Calculated transverse speed of sound, longitudinal speed of sound, elastic constant C13 and volume per atom of crystals of four elements

For 18 crystals of four elements, the transverse speed of sound, longitudinal speed of sound, elastic constant C13 and volume per atom were calculated with MACE-MPA-0 using MACE. The results are collected in the following table.

| crystal | transverse speed of sound (km/s) | longitudinal speed of sound (km/s) | C13 (GPa) | volume per atom (Å³) |
|---|---|---|---|---|
| Co2PtRu2Si10 (R3m) | 1.8 | 5.557 | 148.6 | 14.52 |
| Hg6TeSe4S (P3m1) | 1.3 | 2.771 | 26.4 | 31.39 |
| ScRu2BiO6 (R3) | 2.2 | 5.455 | 150.6 | 12.33 |
| Sc3AlGaN5 (R3m) | 5.1 | 8.886 | 89.4 | 10.52 |
| AlGaW4C2 (P-6m2) | 2.6 | 5.022 | 172.8 | 13.16 |
| HfWSiC (R3m) | 2.3 | 4.320 | 88.2 | 14.05 |
| Ge2SnTeSe2 (P3m1) | 1.5 | 2.865 | 21.9 | 26.89 |
| TaWMoN3 (R3) | 3.7 | 7.065 | 268.3 | 10.33 |
| Zn2Al3InO8 (R-3m) | 4.1 | 7.469 | 97.7 | 10.65 |
| AlGaIn2O6 (P-6m2) | 3.6 | 6.702 | 114.9 | 11.63 |
| CaZnTeSe (P3m1) | 1.4 | 3.380 | 28.4 | 33.23 |
| Ti2TaAlW4 (P4/mmm) | 1.8 | 4.271 | 169.2 | 16.05 |
| Cs2Rb2Br2O (I4/mmm) | 1.3 | 2.449 | 6.3 | 41.50 |
| AlGaIn2Sb4 (P3m1) | 2.0 | 3.744 | 24.6 | 32.84 |
| Ca2CdHgS4 (P3m1) | 1.4 | 3.673 | 30.6 | 29.23 |
| Nb2MoCN2 (I4/mmm) | 3.2 | 6.912 | 170.9 | 11.23 |
| SnPb3Te3S (P4/mmm) | 1.7 | 3.027 | 12.2 | 33.10 |
| GaAgHg2Te4 (I-42m) | 1.4 | 2.829 | 29.9 | 34.57 |

There is a general tendency for the volume per atom to be smaller in crystals with a higher elastic constant C13. One departure from the trend concerns AlGaW4C2 and Sc3AlGaN5. With an elastic constant C13 of 172.8 GPa, AlGaW4C2 lies above Sc3AlGaN5 at 89.4 GPa, but its volume per atom, 13.16 Å³, is larger than that of Sc3AlGaN5, 10.52 Å³.